We calculated the band gap on the k-point mesh and volume per atom of 13 crystals that contain sulfur with PBE+U, using VASP, and collected the results in the table. Gaps under 0.1 eV are given as zero. The formula alone determines the mean atomic mass, so that column is not a result of the calculations.

| crystal | mean atomic mass (u) | gap on the k-point mesh (eV) | volume per atom (Å³) |
|---|---|---|---|
| CrAgS2O8 (C2/m) | 29 | 1.91 | 13.66 |
| Fe2SO4 (P2_1/c) | 30 | 3.66 | 13.96 |
| GdSClO4 (P2_1/c) | 41 | 4.47 | 15.19 |
| CrTlS2O8 (P321) | 37 | 2.69 | 15.91 |
| Gd3MnGaS7 (P6_3) | 68 | 1.07 | 21.41 |
| Gd3MgAlS7 (P6_3) | 62 | 2.40 | 21.56 |
| GdScS3 (Pnma) | 60 | 1.77 | 21.78 |
| Gd3ZnGaS7 (P6_3) | 69 | 2.08 | 21.85 |
| EuY2S4 (I-42d) | 65 | 1.34 | 21.85 |
| EuGd2S4 (I-42d) | 85 | 1.25 | 22.34 |
| EuHfS3 (Pnma) | 85 | 0.89 | 23.15 |
| GdEr3SeS5 (P2_1/m) | 90 | 0.98 | 23.55 |
| Gd2SeS2 (Pnma) | 92 | 0.48 | 23.74 |

Where the mean atomic mass is higher, the band gap on the k-point mesh is usually smaller. An exception is GdSClO4: its mean atomic mass is higher than that of CrAgS2O8 (41 u against 29 u), yet its band gap on the k-point mesh is larger (4.47 eV against 1.91 eV). The band gap on the k-point mesh ranges from 0.48 eV for Gd2SeS2 up to 4.47 eV for GdSClO4. Averaged over the 4 crystals that contain oxygen, the band gap on the k-point mesh is 3.18 eV. The remaining crystals average 1.36 eV. Not all of these crystals may be possible to make, and calculations of this kind cannot decide that. Some exist only on paper.